### A computational survey of mean nearest-neighbour distance and surface energy in films with (001) faces

We report the mean nearest-neighbour distance and surface energy of 14 films with (001) faces, calculated at the SevenNet-l3i5+D3(BJ) level with SevenNet.

\begin{tabular}{lrrrr}
\hline
crystal & crystal structure & film & mean nearest-neighbour distance (Å) & surface energy (J/m²) \\
\hline
SiO2(001) & rutile & 12.1 Å & 1.7327 & 2.96 \\
Al2O3(001) & C2/m & 21.7 Å & 1.7805 & 1.79 \\
AgAsO2(001) & C2 & 12.6 Å & 1.9166 & 0.50 \\
GeSnO4(001) & P2\_1/c & 10.3 Å & 1.8835 & 1.54 \\
CdAs(001) & Pbca & 4.1 Å & 2.5668 & 0.55 \\
Ag2CO3(001) & P2\_1/m & 14.8 Å & 1.5897 & 0.58 \\
ScTaO4(001) & P2/c & 7.7 Å & 1.9314 & 1.65 \\
MgTiO3(001) & C2/m & 12.7 Å & 1.9074 & 0.96 \\
TiO2(001) & I4\_1/amd & 7.2 Å & 1.9465 & 1.31 \\
HfO2(001) & Pbca & 10.1 Å & 2.0448 & 1.94 \\
NbInO4(001) & P2/c & 5.2 Å & 1.9274 & 1.27 \\
HfPdSi(001) & Pnma & 3.8 Å & 2.5203 & 2.50 \\
LiErO2(001) & I4\_1/amd & 5.2 Å & 2.1652 & 1.00 \\
ReTeS(001) & F-43m & 5.0 Å & 2.4487 & 0.84 \\
\hline
\end{tabular}

Values of the mean nearest-neighbour distance range from 1.5897 Å for Ag2CO3(001) to 2.5668 Å for CdAs(001). Comparison of the surface energy with the mean nearest-neighbour distance reveals no consistent trend across these crystals.